Calculated lattice parameter a and formation energy of crystals of space group P6_222

Listed below are 7 crystals of space group P6_222 with their lattice parameter a and formation energy. All values were computed with LDA using the unnamed plane-wave code.

| crystal | a (Å) | formation energy (eV/atom) |
|---|---|---|
| MoSi2 | 4.55 | −0.563 |
| TaVSi4 | 4.63 | −0.542 |
| MoC2 | 4.03 | 1.171 |
| WSn2 | 5.14 | 0.412 |
| SiO2 | 5.04 | −3.109 |
| MoSn2 | 5.14 | 0.100 |
| MoPb2 | 5.40 | 0.644 |

No clear relation between lattice parameter a and formation energy is apparent in this table.